The effective hole mass, effective electron mass and minimum direct gap reported here for 12 crystals of four elements are calculated values. They were obtained with VASP, using optB88-vdW. Structural relaxation was carried out with PBE before the calculations reported here. Mean atomic masses were obtained from the chemical formulas rather than from the calculations.

```
crystal              hole mass (mₑ)  electron mass (mₑ)  minimum direct gap (eV)  mean atomic mass (u)
GaCuSiO4 (Cc)                   3.5                 1.4                     1.08                 32.19
TaNbAg2O6 (R3)                  1.9                 0.9                     2.17                 58.56
Li2WSnO6 (R3)                   2.9                 0.8                     2.81                 41.24
Ba3Ti2SnO9 (P4/mmm)             1.2                 0.7                     1.96                 51.36
Ti2Pt2SiGe (R3m)                0.7                 0.6                     1.18                 97.77
ZrSnPb2O6 (Pmm2)                0.7                 0.5                     2.25                 72.03
Sr2HfSnO6 (Fm-3m)               1.2                 0.4                     3.83                 56.84
Ti2Ge3SnO9 (P4/mmm)             1.4                 0.3                     2.17                 38.42
Al3Ga2BN6 (P3m1)                0.7                 0.3                     2.89                 26.27
Zn5CdSe3S3 (P3m1)               0.3                 0.1                     1.03                 64.37
Be2CdHgSe4 (P3m1)               0.2                 0.1                     0.53                 80.86
Be2CdHgTe4 (P3m1)               0.2                 0.1                     0.68                105.18
```

- In general, a larger effective hole mass is accompanied by a larger effective electron mass.
- An exception to this trend is Ti2Ge3SnO9: its effective hole mass is larger than that of Ti2Pt2SiGe (1.4 mₑ vs 0.7 mₑ), yet its effective electron mass is smaller (0.3 mₑ vs 0.6 mₑ).
- The mean effective hole mass amounts to 1.8 mₑ for the 7 crystals that contain oxygen and to 0.4 mₑ for all other crystals in the table.